## Fermi velocity and density of states near the Fermi level of crystals of space group Imm2

We calculate the Fermi velocity and density of states near the Fermi level of 9 crystals of space group Imm2. We use PBE and run the calculations in GPAW. The table below shows the results. Before these calculations we relax all structures with PBEsol. The mean atomic mass is not a calculated result. It follows from the formula alone.

| crystal | mean Fermi velocity (×10⁵ m/s) | DOS within 0.2 eV of the Fermi level (states/eV per atom) | mean atomic mass (u) |
|---|---|---|---|
| InAgSn | 11.018 | 0.392 | 114 |
| InAgBi | 9.985 | 0.418 | 144 |
| NiPtMo | 4.210 | 0.677 | 117 |
| Ta2GeTe | 3.777 | 0.248 | 141 |
| VNiPt | 3.624 | 0.793 | 102 |
| FeCoPt | 2.761 | 1.087 | 103 |
| FeCoPd | 2.584 | 1.060 | 74 |
| CoNiRu | 2.540 | 1.229 | 73 |
| CoNiCu | 2.388 | 1.139 | 60 |

The table shows a trend. The Fermi velocity is usually lower in crystals whose density of states near the Fermi level is higher. An exception is InAgBi against Ta2GeTe. Its density of states near the Fermi level is higher (0.418 states/eV per atom against 0.248 states/eV per atom), yet its Fermi velocity is higher (9.985 ×10⁵ m/s against 3.777 ×10⁵ m/s).